**Summary of formation energy, volume per atom and density for crystals that contain fluorine**

Below are the formation energy, volume per atom and density of 8 crystals that contain fluorine, as calculated using r2SCAN in GPAW 26.7.0.

| crystal | formation energy (eV/atom) | volume per atom (Å³) | density (g/cm³) |
|---|---|---|---|
| MgF2 (fluorite) | -3.6695 | 9.94 | 3.5 |
| NiF2 (P4_2/mnm) | -2.2489 | 11.12 | 4.8 |
| MgZnCo2F10 (C2) | -2.5511 | 12.02 | 3.9 |
| NaScF4 (R-3m) | -3.8135 | 12.04 | 3.3 |
| HgHF (P4/nmm) | -0.4350 | 12.31 | 9.9 |
| Zn2PF (P-6m2) | -1.0176 | 16.60 | 4.5 |
| K2SnF6 (Fm-3m) | -2.9452 | 16.63 | 3.4 |
| K2PtF4 (P4/mmm) | -2.3169 | 18.45 | 4.5 |

A higher formation energy tends to go with a higher density, although not in every case. Zn2PF and NiF2 are an exception: the formation energy of Zn2PF is higher (-1.0176 eV/atom against -2.2489 eV/atom), but its density of 4.5 g/cm³ is lower than that of NiF2 (4.8 g/cm³). The formation energy ranges from -3.8135 eV/atom for NaScF4 to -0.4350 eV/atom for HgHF.